Calculated values of the net spin moments per atom follow for 17 crystals that contain nitrogen. The method is SCAN, and the program is VASP 6.6.1. The structures used here are those relaxed with PBE. The mean atomic mass is not a calculated result. It follows from the formula.

| crystal | net moment per atom (μB) | mean atomic mass (u) |
|---|---|---|
| Mn6Hg2CN (P4/mmm) | 2.107 | 76 |
| Mn2Cd2N (Cmmm) | 0.000 | 70 |
| CrWN2 (P-6m2) | 0.458 | 66 |
| TaCrN2 (P3m1) | 0.373 | 65 |
| HfCrCN (R3m) | 0.690 | 64 |
| Hf2TiCrN4 (P2/m) | 0.013 | 64 |
| Hf2TiVN4 (P2/m) | 0.213 | 64 |
| Mn6ZnHgCN (P4mm) | 1.984 | 62 |
| Zr2HfCrN4 (R3m) | 0.260 | 59 |
| ZrTi2TaVN5 (Imm2) | 0.199 | 49 |
| Mn6Zn2CN (P4/mmm) | 1.851 | 49 |
| Nb3CrN4 (R-3m) | 0.000 | 48 |
| RbMnCuN2 (P-4m2) | 0.600 | 46 |
| Nb2VCN2 (P-3m1) | 0.315 | 46 |
| Co2NCl (P3m1) | 0.981 | 42 |
| TiCr3N4 (Pm-3m) | 1.020 | 32 |
| AlFeN2O8 (C2) | 0.417 | 20 |

Sorting by the mean atomic mass does not give any clear pattern in the net spin moment per atom. Whether every crystal listed here can be made is not determined by these calculations, and some are known only as calculated structures.